Maximum shift of a host atom, defect formation energy and outward shift of the neighbours calculated for titanium vacancies

For 15 titanium vacancies, the maximum shift of a host atom, defect formation energy and outward shift of the neighbours were obtained from MACE-MPA-0 calculations carried out in MACE, and the results are compiled below.

| crystal | crystal structure | defect | max. shift of a host atom (Å) | defect formation energy (eV) | mean outward shift of neighbours (Å) |
|---|---|---|---|---|---|
| La4Ti5Te3O24 | P1 | Ti vacancy (site 1 of 5), cell of 35 atoms | 0.6 | 9.940 | 0.24 |
| TiSiC2 | R3m | Ti vacancy, cell of 27 atoms | 0.4 | 5.310 | 0.36 |
| BaTiO3 | R3m | Ti vacancy, +1.2% biaxial strain in the (0001) plane, cell of 34 atoms | 0.3 | 13.052 | 0.33 |
| TiOsP | P-62m | Ti vacancy, cell of 26 atoms | 0.3 | 2.809 | -0.01 |
| BaSrTi2O6 | P4/mmm | Ti vacancy, cell of 29 atoms | 0.2 | 13.746 | 0.12 |
| TiTaN2 | P-3m1 | Ti vacancy, cell of 35 atoms | 0.2 | 2.313 | 0.09 |
| Ti4ZnSiC2 | P-6m2 | Ti vacancy (site 2 of 2), cell of 31 atoms | 0.2 | 4.163 | 0.08 |
| HfTi2WSi8 | Pm | Ti vacancy (site 1 of 2), cell of 23 atoms | 0.2 | 3.000 | -0.08 |
| Ti4Co7Ge6 | Im-3m | Ti vacancy, cell of 33 atoms | 0.1 | 2.715 | -0.03 |
| TiAlGa | I4_1md | Ti vacancy (next to 6 Al, 4 Ga and 2 Ti), cell of 23 atoms | 0.1 | 1.746 | -0.03 |
| HfTi2N3 | P-3m1 | Ti vacancy, cell of 23 atoms | 0.1 | 3.243 | 0.07 |
| TiMoN2 | P6_3/mmc | Ti vacancy, cell of 31 atoms | 0.1 | 2.750 | 0.06 |
| TiRuTe | half-Heusler | Ti vacancy, cell of 23 atoms | 0.1 | 2.279 | 0.08 |
| TiN | I4/mmm | Ti vacancy, −4.5% biaxial strain in the (001) plane, cell of 31 atoms | 0.1 | -0.428 | 0.00 |
| Ti | fcc | Ti vacancy, cell of 35 atoms | 0.1 | 2.076 | -0.01 |

With 13.746 eV, the defect formation energy of the Ti vacancy in BaSrTi2O6 is the highest in the set. The lowest defect formation energy, -0.428 eV, is calculated for the Ti vacancy in TiN. A broad positive correlation between defect formation energy and maximum shift of a host atom is observed, with a higher defect formation energy mostly going together with a larger maximum shift of a host atom. One counterexample is found in the Ti vacancy in HfTi2N3, whose defect formation energy is higher than that of the Ti vacancy in TiTaN2 (3.243 eV against 2.313 eV) while its maximum shift of a host atom is smaller (0.1 Å against 0.2 Å). A further exception was found for the Ti vacancy in BaSrTi2O6 and the Ti vacancy in TiSiC2. The higher defect formation energy was obtained for the Ti vacancy in BaSrTi2O6 (13.746 eV against 5.310 eV), yet its maximum shift of a host atom (0.2 Å) is smaller than that of the Ti vacancy in TiSiC2 (0.4 Å). The defects are treated as neutral, and their energies refer to atoms exchanged with the pure elements.